## Table of mean nearest-neighbour distance and minimum direct gap for films with (11-20) faces

This table covers 9 films with (11-20) faces. It gives their mean nearest-neighbour distance and minimum direct gap, calculated with r2SCAN. The program was GPAW.

| crystal | crystal structure | film | mean nearest-neighbour distance (Å) | minimum direct gap (eV) |
|---|---|---|---|---|
| GeTe(11-20) | R3m | 10.4 Å | 2.681 | 0.957 |
| GaIn2Sb2As(11-20) | P3m1 | 6.6 Å | 2.644 | 0.788 |
| InAgSe2(11-20) | P3m1 | 8.6 Å | 2.562 | 1.068 |
| Cd2PCl(11-20) | P3m1 | 8.6 Å | 2.501 | 1.183 |
| GeSnSeS(11-20) | R3m | 6.0 Å | 2.458 | 1.450 |
| GaInAs2(11-20) | R3m | 4.2 Å | 2.454 | 2.098 |
| AlGa2As3(11-20) | P3m1 | 6.0 Å | 2.443 | 0.874 |
| AlAs(11-20) | wurtzite | 18.0 Å | 2.440 | 2.006 |
| Ga3AlAs4(11-20) | P3m1 | 4.0 Å | 2.394 | 2.198 |

The minimum direct gap ranges from 0.788 eV for GaIn2Sb2As(11-20) to 2.198 eV for Ga3AlAs4(11-20). There is a negative tendency. Where the mean nearest-neighbour distance is larger, the minimum direct gap is mostly smaller. Compare Cd2PCl(11-20) and AlGa2As3(11-20). The mean nearest-neighbour distance of Cd2PCl(11-20) is larger: 2.501 Å against 2.443 Å. But its minimum direct gap is larger: 1.183 eV against 0.874 eV.